We calculated the volume per atom and density of 15 crystals of space group P-6m2 with PBE, using VASP, and collected the results in the table below. Mean atomic masses were taken from the formulas rather than calculated.

```
crystal	mean atomic mass (u)	volume per atom (Å³)	density (g/cm³)
AlGa2Sb3	89	24.26	6.1
Al3C2	21	18.52	1.9
Be5Sn	27	12.75	3.6
Zn3C	52	13.62	6.3
TaPtGe4	111	26.66	6.9
Sc2AlN2	29	15.36	3.1
ZrNb3N	77	19.32	6.6
CsHfS2	94	24.71	6.3
ZrCl5	45	47.84	1.6
Si3Sn	51	19.71	4.3
Rh5Ir	118	14.19	13.8
RbGeBr2	79	32.42	4.1
LaSiO	61	18.09	5.6
HfHgF	133	20.30	10.9
Y5F	77	27.61	4.6
```

By density, Rh5Ir comes out on top with 13.8 g/cm³ and ZrCl5 at the bottom with 1.6 g/cm³. Ordering the crystals by rising mean atomic mass puts them roughly in order of rising density too.

RbGeBr2 and Zn3C go against this. RbGeBr2 has the higher mean atomic mass (79 u against 52 u), yet its density is lower (4.1 g/cm³ against 6.3 g/cm³). More room per atom makes RbGeBr2 the less dense crystal, even though its atoms are heavier than those of Zn3C. Each takes up 32.42 Å³, compared with 13.62 Å³ in Zn3C. AlGa2Sb3 and ZrNb3N break the pattern too. With 89 u, AlGa2Sb3 has the higher mean atomic mass of the two, while ZrNb3N has 77 u. Even so, AlGa2Sb3 has the lower density: 6.1 g/cm³, compared with 6.6 g/cm³ for ZrNb3N. With a volume per atom of 24.26 Å³ against 19.32 Å³, AlGa2Sb3 is less dense than ZrNb3N. That is enough to make up for its heavier atoms.

With PBE, expect slightly larger volumes than measured, and therefore slightly lower densities.